**Films that contain sulfur: minimum direct gap, electron affinity and ionisation energy**

This section collects minimum direct gap, electron affinity and ionisation energy for 10 films that contain sulfur. The values are results of LDA calculations carried out with SIESTA 5.4.2. The crystal structures used here had been relaxed beforehand with PBEsol.

| crystal | crystal structure | film | minimum direct gap (eV) | electron affinity (eV) | ionisation energy (eV) |
|---|---|---|---|---|---|
| CdPb2SeS2(10-10) | P-3m1 | 10.7 Å | 0.76 | 4.61 | 5.2 |
| LiNbS3(11-20) | R-3 | 9.2 Å | 0.85 | 5.63 | 6.4 |
| InTlS2(11-20) | P6_3/mmc | 5.7 Å | 0.93 | 3.98 | 4.9 |
| Ge2TeS(010) | Cm | 4.0 Å | 0.97 | 4.12 | 4.9 |
| Na3LiS4(11-20) | P-6m2 | 8.6 Å | 1.20 | 2.98 | 4.2 |
| Li2ScBiS4(010) | C2/m | 9.4 Å | 1.25 | 4.02 | 5.1 |
| LiGaS2(11-20) | P3m1 | 15.2 Å | 1.28 | 4.56 | 5.8 |
| Mg2TeS(11-20) | P3m1 | 10.7 Å | 2.41 | 3.29 | 5.7 |
| ZnCd3Se2S2(010) | Cm | 4.1 Å | 2.59 | 3.58 | 6.2 |
| Na2SO4(010) | Fddd | 7.3 Å | 4.23 | 2.18 | 6.4 |

There is a general tendency for the electron affinity to be smaller in crystals whose minimum direct gap is larger. Not every pair follows the rule. For LiGaS2(11-20) the minimum direct gap is 1.28 eV and for InTlS2(11-20) it is 0.93 eV, yet the electron affinity of LiGaS2(11-20) (4.56 eV) is larger than that of InTlS2(11-20) (3.98 eV). The minimum direct gap ranges from 0.76 eV for CdPb2SeS2(10-10) to 4.23 eV for Na2SO4(010).